The table lists the change in volume per atom, distance to the site's neighbours and substitution energy of 12 hafnium-doped crystals. We calculate all values with PET-MAD-S 1.6 in UPET 0.3.1.

| crystal | crystal structure | defect | change in volume (%) | mean distance to neighbours (Å) | substitution energy (eV) |
|---|---|---|---|---|---|
| Zr2CS | P6_3/mmc | Hf-doped, cell of 32 atoms | -0.3 | 2.29 | 0.1 |
| WSiGe | I4mm | Hf-doped, cell of 27 atoms | 1.8 | 2.71 | -0.3 |
| TiSi | Cmmm | Hf-doped, cell of 32 atoms | 1.2 | 2.83 | 0.4 |
| Au | bcc | Hf-doped, cell of 32 atoms | 0.1 | 2.84 | -1.8 |
| ZrAl3 | I4/mmm | Hf-doped, cell of 32 atoms | -0.3 | 2.89 | 0.4 |
| Nb | bcc | Hf-doped, cell of 32 atoms | 0.6 | 2.94 | 0.1 |
| YGe3 | Cmcm | Hf-doped, cell of 32 atoms | -1.8 | 2.96 | 1.1 |
| YB6 | Pm-3m | Hf-doped, cell of 56 atoms | -0.7 | 2.98 | 4.1 |
| Ti2In5 | P4/mbm | Hf-doped, cell of 28 atoms | 1.2 | 3.05 | 0.0 |
| Ta3Pb | Pm-3n | Hf-doped, cell of 32 atoms | 0.6 | 3.13 | -0.3 |
| La2Bi | I4/mmm | Hf-doped, cell of 30 atoms | -2.5 | 3.21 | 2.5 |
| KIn4 | I4/mmm | Hf-doped, cell of 25 atoms | -0.1 | 3.86 | 3.0 |

As a rule, the table shows a lower substitution energy for crystals whose change in volume per atom is larger. The trend breaks for Hf-doped TiSi and Hf-doped Au. Although the change in volume per atom of Hf-doped TiSi is larger (1.2 %, compared with 0.1 % for Hf-doped Au), the substitution energy of Hf-doped TiSi is higher (0.4 eV, compared with -1.8 eV). Likewise, Hf-doped YB6 does not follow the tendency when we compare it with Hf-doped La2Bi. Its change in volume per atom is larger, -0.7 % against -2.5 %, but its substitution energy is higher, 4.1 eV against 2.5 eV. The change in volume per atom ranges from -2.5 % for Hf-doped La2Bi up to 1.8 % for Hf-doped WSiGe.

I treat the defects as neutral and give their energies for atoms exchanged with the pure elements.